Band gap and effective hole mass of crystals that contain arsenic

The values in the following table, the band gap and effective hole mass of 12 crystals that contain arsenic, were obtained from WC calculations in GPAW 26.7.0. The calculations use crystal structures that had already been relaxed with another method, PBE. The mean atomic mass in the table is not a result of the calculations but follows directly from the formula. Compared with measurement, WC usually underestimates band gaps.

| crystal | structure | mean atomic mass (u) | band gap (eV) | hole mass (mₑ) |
|---|---|---|---|---|
| Ga2InAsP2 | I-4m2 | 65.2 | 0.5 | 0.09 |
| Al2GaIn3As4P2 | C2 | 69.1 | 0.4 | 0.09 |
| Al2InSbAs2 | Cm | 73.4 | 0.5 | 0.11 |
| Ga5AsP4 | Cm | 54.7 | 1.2 | 0.16 |
| Al4Ga3As6P | Cm | 57.0 | 1.1 | 0.17 |
| AlGaBAs3 | C222_1 | 55.4 | 1.0 | 0.18 |
| Al5GaIn6As2P10 | P1 | 56.4 | 1.0 | 0.20 |
| Al5Sb2As2P | C2 | 55.9 | 1.2 | 0.24 |
| Al5Sb2AsP2 | P1 | 51.5 | 1.1 | 0.28 |
| Al3GaB2AsP5 | Cm | 33.5 | 0.7 | 0.33 |
| HgSbAsO6 | P312 | 54.8 | 0.5 | 1.00 |
| Li2NbAsO6 | R-3 | 27.8 | 2.4 | 2.18 |

Ga5AsP4 and HgSbAsO6 have nearly the same mean atomic mass, 54.7 u and 54.8 u, but clearly different effective hole masses, 0.16 mₑ and 1.00 mₑ. On the whole, the effective hole mass is smaller where the mean atomic mass is higher, although the rule is not strict. Al5GaIn6As2P10 and Ga5AsP4 provide a counterexample. The mean atomic mass of Al5GaIn6As2P10 is higher (56.4 u against 54.7 u), but the effective hole mass of Al5GaIn6As2P10 is larger (0.20 mₑ against 0.16 mₑ). If we separate the 8 crystals that contain phosphorus from the rest, their mean effective hole mass is 0.20 mₑ, compared with 0.87 mₑ for the rest.